The table below lists the band gaps of 16 crystals of space group Cm, calculated with PBEsol0 in VASP. The atomic positions and cell parameters were fixed at the result of a preceding relaxation with r2SCAN. Unlike the other columns, the mean atomic mass is derived from the formula alone and was not calculated.

| crystal | band gap (eV) | mean atomic mass (u) |
|---|---|---|
| YScB4N6 | 3.950 | 21.8 |
| YAl4Ga3N8 | 4.288 | 32.4 |
| YScGa4N6 | 4.537 | 41.4 |
| YScInN3 | 2.685 | 48.5 |
| Sc2Cd3SnO8 | 3.015 | 48.1 |
| YScIn2N4 | 2.760 | 52.4 |
| ScAl2Ga3N6 | 4.703 | 32.7 |
| AlGaIn2Sb4 | 1.193 | 101.7 |
| AlIn2As2P | 1.954 | 72.9 |
| B2SbAs | 1.913 | 54.6 |
| B2AsP | 2.343 | 31.9 |
| AlGaIn2As4 | 1.507 | 78.3 |
| ScAlIn2N4 | 3.020 | 44.7 |
| YScAl4N6 | 4.431 | 27.2 |
| ScAl4Ga3N8 | 5.039 | 29.6 |
| YScIn4N6 | 2.974 | 56.4 |

As a rule, the crystals whose band gap is larger are those whose mean atomic mass is lower. The tendency is not without exceptions. Not every pair follows the trend, however. Sc2Cd3SnO8 has a larger band gap than B2AsP, with 3.015 eV compared with 2.343 eV, but its mean atomic mass of 48.1 u is higher than the 31.9 u of B2AsP. At the two ends of the range in band gap are AlGaIn2Sb4, with 1.193 eV, and ScAl4Ga3N8, with 5.039 eV. The band gap does not follow a monotonic course in the series YScB4N6 3.950 eV, YScAl4N6 4.431 eV, YScGa4N6 4.537 eV, YScIn4N6 2.974 eV, even though only one element varies, down a group of the periodic table. The 10 crystals that contain nitrogen have a mean band gap of 3.839 eV, compared with 1.988 eV for the remaining ones.